This table holds the calculated density of states near the Fermi level and Fermi velocity of 15 crystals of space group Pmmm. The calculations were done in VASP at the PBE level. The atomic positions and cell shapes were relaxed with PBEsol first. The mean atomic mass is taken from the formula of each crystal rather than from the calculations.

| crystal | DOS within 0.2 eV of the Fermi level (states/eV per atom) | mean Fermi velocity (×10⁵ m/s) | mean atomic mass (u) |
|---|---|---|---|
| ZnCu2Hg | 0.2 | 11.895 | 98 |
| ZrTaSi2 | 0.5 | 5.721 | 82 |
| ZrNbSi2 | 0.6 | 5.171 | 60 |
| Hf2SiGe | 0.4 | 4.594 | 114 |
| AlCuRe2 | 0.9 | 4.562 | 116 |
| Fe2PdPt | 0.6 | 4.444 | 103 |
| ZrHfSi2 | 0.4 | 4.424 | 81 |
| Ti2SiGe | 0.6 | 3.837 | 49 |
| ZrVSi2 | 0.7 | 3.790 | 50 |
| FeCoNiPt | 0.7 | 3.701 | 92 |
| Ti2ZnSn | 0.8 | 3.218 | 70 |
| Ti2AlCu | 1.0 | 3.157 | 47 |
| ScCoH2 | 0.6 | 3.051 | 26 |
| FeCo2Pt | 1.0 | 2.988 | 92 |
| FeCo2Pd | 1.0 | 2.937 | 70 |

The Fermi velocity is highest for ZnCu2Hg (11.895 ×10⁵ m/s) and lowest for FeCo2Pd (2.937 ×10⁵ m/s). Crystals with a higher density of states near the Fermi level mostly have a lower Fermi velocity. This does not hold for AlCuRe2 and ScCoH2. The density of states near the Fermi level of AlCuRe2 is higher (0.9 states/eV per atom against 0.6 states/eV per atom), but its Fermi velocity of 4.562 ×10⁵ m/s is higher than the 3.051 ×10⁵ m/s of ScCoH2. The tendency also breaks down for ZrNbSi2 and ZrHfSi2. Although ZrNbSi2 has a higher density of states near the Fermi level than ZrHfSi2, 0.6 states/eV per atom versus 0.4 states/eV per atom, its Fermi velocity of 5.171 ×10⁵ m/s is higher than the 4.424 ×10⁵ m/s of ZrHfSi2. The series ZrVSi2 3.790 ×10⁵ m/s, ZrNbSi2 5.171 ×10⁵ m/s, ZrTaSi2 5.721 ×10⁵ m/s shows a steady rise in the Fermi velocity as the element moves down the group. Splitting the table helps here: the 3 crystals that contain copper have an average Fermi velocity of 6.538 ×10⁵ m/s, the other crystals one of 3.990 ×10⁵ m/s.